I calculated the band gaps of 7 crystals that contain tellurium with revPBE in the unnamed plane-wave code, and the results are in the table below. Unlike the other columns, the mean atomic mass was not calculated but taken from the formula.

| crystal | mean atomic mass (u) | band gap (eV) |
|---|---|---|
| BeTe (zinc blende) | 68 | 2.15 |
| LiInTe2 (chalcopyrite) | 94 | 1.39 |
| ZnTe (zinc blende) | 96 | 1.05 |
| CdTe (zinc blende) | 120 | 0.60 |
| SnTe (CsCl type) | 123 | 0.00 |
| HgTe (zinc blende) | 164 | 0.00 |
| BiTe (rock salt) | 168 | 0.00 |

Looking down the columns, the crystals with the larger band gap usually have the lower mean atomic mass. In the series ZnTe 1.05 eV, CdTe 0.60 eV, HgTe 0.00 eV, only one element changes, moving down a group of the periodic table, and the band gap falls at every step.